# The density of states near the Fermi level and work function of sheets that contain tellurium

Below, 7 sheets that contain tellurium are compared by their density of states near the Fermi level and work function, each calculated with rSCAN as implemented in GPAW 26.7.0. All calculations start from structures that had already been relaxed with r2SCAN.

\begin{tabular}{lrr}
\hline
crystal & DOS within 0.2 eV of the Fermi level (states/eV per atom) & work function (eV) \\
\hline
WMoTe4 & 0.12 & 4.74 \\
SiSn2Te4Se2 & 0.21 & 5.34 \\
ZrSn2Te4Se2 & 0.25 & 5.50 \\
HfSn2Te4Se2 & 0.25 & 5.49 \\
ReMoTe4 & 0.32 & 4.51 \\
GeSn2Te4Se2 & 0.33 & 5.47 \\
NbMoTe4 & 0.39 & 5.11 \\
\hline
\end{tabular}

The density of states near the Fermi level spans from 0.12 states/eV per atom for WMoTe4 up to 0.39 states/eV per atom for NbMoTe4. Knowing the density of states near the Fermi level of a crystal here tells us little about its work function.